This entry collects the work function, mean nearest-neighbour distance and surface energy of 14 films that contain carbon. All values come from PBEsol calculations run in VASP.

| crystal | crystal structure | film | work function (eV) | mean nearest-neighbour distance (Å) | surface energy (J/m²) |
|---|---|---|---|---|---|
| Ta2SeC(010) | Imm2 | 9.7 Å | 4.584 | 2.29 | 2.3 |
| Zr3CN(0001) | R-3 | 5.3 Å | 4.514 | 2.12 | 3.0 |
| Zr4As4C(100) | I4/mmm | 7.0 Å | 4.213 | 2.46 | 0.8 |
| TaMoC2(11-20) | P-6m2 | 5.9 Å | 4.208 | 2.07 | 3.3 |
| HfNb2CN2(10-10) | P-3m1 | 8.2 Å | 4.144 | 2.08 | 2.7 |
| VInC2(11-20) | R3m | 5.1 Å | 4.078 | 1.91 | 1.8 |
| NbVC2(11-20) | P-6m2 | 9.1 Å | 3.907 | 1.97 | 3.2 |
| HfTiC(010) | Cmmm | 3.8 Å | 3.803 | 2.14 | 2.7 |
| TiTaCN(11-20) | R3m | 9.2 Å | 3.686 | 2.09 | 3.2 |
| Ta2NbC3(001) | I4/mmm | 6.7 Å | 3.669 | 2.15 | 1.7 |
| ZrVC2(11-20) | R-3m | 9.3 Å | 3.539 | 2.05 | 3.1 |
| Hf4CN(010) | Cmmm | 7.5 Å | 3.466 | 2.21 | 2.4 |
| HfTa2C3(010) | Immm | 6.7 Å | 3.415 | 2.18 | 1.8 |
| Zr2NbCN2(010) | Imm2 | 6.8 Å | 2.870 | 2.18 | 1.6 |

No crystal here exceeds Ta2SeC(010) in work function, and none falls below Zr2NbCN2(010), whose value of 2.870 eV compares with 4.584 eV for Ta2SeC(010). Across these crystals, knowing the surface energy says little about the work function.